### Table of minimum direct gaps for crystals with the fluorite structure

We calculate the minimum direct gaps of 7 crystals with the fluorite structure with G0W0@PBE, using ABINIT 10.8.3, and collect the results in the table below. The structures come from an earlier relaxation with r2SCAN, not with the method used here. Note the difference in origin: the calculations give the other values, while the formula gives the mean atomic mass.

```
crystal	minimum direct gap (eV)	mean atomic mass (u)
MgF2	11.16	20.77
CaF2	10.97	26.02
ZnF2	7.30	34.46
CdF2	6.36	50.14
HfO2	5.49	70.16
ZrO2	5.20	41.07
HgF2	2.50	79.53
```

Of all entries, MgF2 shows the largest minimum direct gap (11.16 eV) and HgF2 the smallest (2.50 eV). In general, a higher mean atomic mass goes with a smaller minimum direct gap in this table. CdF2 and ZrO2 go against the tendency. The mean atomic mass of CdF2 is higher (50.14 u, compared with 41.07 u), and still its minimum direct gap is larger: 6.36 eV compared with 5.20 eV. Take the series ZnF2 7.30 eV, CdF2 6.36 eV, HgF2 2.50 eV: one element moves down its group, and the minimum direct gap goes down at every step.